The table lists 13 crystals of the Cu3Au type with their lattice parameter a and minimum optical phonon frequency. We calculate all values with PBE in SIESTA 5.4.2.

| crystal | a (Å) | min. optical phonon at Γ (cm⁻¹) |
|---|---|---|
| Li3Cu | 3.92 | 227.75 |
| TiCo3 | 3.60 | 201.74 |
| Li3Pd | 3.90 | 201.16 |
| CoCu3 | 3.61 | 180.19 |
| TiRh3 | 3.85 | 161.73 |
| Al3Co | 3.79 | 158.40 |
| TiPd3 | 3.92 | 131.92 |
| LiPt3 | 3.87 | 116.44 |
| YPt3 | 4.13 | 112.99 |
| ScPt3 | 4.00 | 111.66 |
| LaPd3 | 4.23 | 92.46 |
| CuAu3 | 4.06 | 86.12 |
| Ag3Sb | 4.31 | 77.36 |

The minimum optical phonon frequency of Li3Cu is 227.75 cm⁻¹. This is the highest value here. The lowest value belongs to Ag3Sb, at 77.36 cm⁻¹. As a rule, a larger lattice parameter a comes with a lower minimum optical phonon frequency. The rule is a tendency, not a law. An exception is Li3Cu against Al3Co: Li3Cu has the larger lattice parameter a of the two (3.92 Å against 3.79 Å), yet its minimum optical phonon frequency of 227.75 cm⁻¹ is higher than that of Al3Co (158.40 cm⁻¹). The mean minimum optical phonon frequency is 181.78 cm⁻¹ for the 3 crystals that contain lithium and 131.46 cm⁻¹ for all others. The lattice parameter a of Li3Pd is 3.90 Å. The lattice parameter a of TiPd3 is 3.92 Å, nearly the same. Yet the minimum optical phonon frequency is 201.16 cm⁻¹ for Li3Pd and 131.92 cm⁻¹ for TiPd3.